For 9 crystals that contain antimony, the table gives the minimum direct gaps as calculated with PBE+D3 in GPAW. We relax the crystal structures with PBE+D3(BJ) before these calculations. The formula gives the mean atomic mass, so no calculation enters it.

| crystal | structure | minimum direct gap (eV) | mean atomic mass (u) |
|---|---|---|---|
| Bi3SbTe6 | Cm | 0.2 | 151.43 |
| BiSb3Te4Se2 | Pm | 0.2 | 124.26 |
| Sb2Te2Se | R3m | 0.2 | 115.54 |
| In2SbBr | Cm | 0.4 | 107.83 |
| Sb2Te2S | R3m | 0.5 | 106.16 |
| BiSbS3 | R3m | 0.4 | 85.38 |
| Sb2S3 | R-3m | 0.3 | 67.94 |
| Sb2S3 | Pnma | 1.2 | 67.94 |
| SbCl3 | R-3 | 3.3 | 57.03 |

The table shows a tendency for mean atomic mass to fall where minimum direct gap rises. The tendency does not hold for Sb2Te2S and Sb2S3 (R-3m). With 0.5 eV against 0.3 eV, Sb2Te2S has the larger minimum direct gap, yet its mean atomic mass (106.16 u) is higher than that of Sb2S3 (R-3m) (67.94 u).